The formation energy and shear modulus of crystals of four elements

SevenNet was used to compute the formation energy and shear modulus of 12 crystals of four elements with SevenNet-l3i5. The table collects the results.

<table>
<tr><th>crystal</th><th>formation energy (eV/atom)</th><th>shear modulus (GPa)</th></tr>
<tr><td>Sr2TiGeO6 (Fm-3m)</td><td>-2.6971</td><td>100.80</td></tr>
<tr><td>Y2AsPO8 (I-4m2)</td><td>-2.6896</td><td>52.97</td></tr>
<tr><td>Hf2SiSnO8 (Pmmm)</td><td>-2.6670</td><td>97.04</td></tr>
<tr><td>La2YAg3O6 (C2/m)</td><td>-2.2290</td><td>24.99</td></tr>
<tr><td>ScZnInO4 (R3m)</td><td>-2.1770</td><td>50.38</td></tr>
<tr><td>AlGa3Cu4O8 (C2/m)</td><td>-1.5140</td><td>58.38</td></tr>
<tr><td>MgCd2Hg3O6 (Cm)</td><td>-0.8394</td><td>14.34</td></tr>
<tr><td>Nb3AlGa2N8 (Pm)</td><td>-0.6800</td><td>31.94</td></tr>
<tr><td>Al3Ga2In2P7 (I-4m2)</td><td>-0.4589</td><td>38.02</td></tr>
<tr><td>Ni3PdSi2Ge2 (Pm)</td><td>-0.4273</td><td>39.73</td></tr>
<tr><td>ZrHfVRe3 (P6_3mc)</td><td>-0.4017</td><td>9.97</td></tr>
<tr><td>NbSi4Ge6Sn (C222)</td><td>0.2166</td><td>19.59</td></tr>
</table>

The shear modulus and the formation energy tend to move in opposite directions. Where the shear modulus is higher, the formation energy is usually lower. Not every crystal fits. Ni3PdSi2Ge2 has a higher shear modulus than La2YAg3O6, 39.73 GPa against 24.99 GPa. Yet its formation energy is higher, -0.4273 eV/atom against -2.2290 eV/atom.

At the top for formation energy stands NbSi4Ge6Sn, with 0.2166 eV/atom. At the bottom stands Sr2TiGeO6, with -2.6971 eV/atom. Split the table in two. The 7 crystals that contain oxygen average -2.1162 eV/atom in formation energy, the rest -0.3503 eV/atom.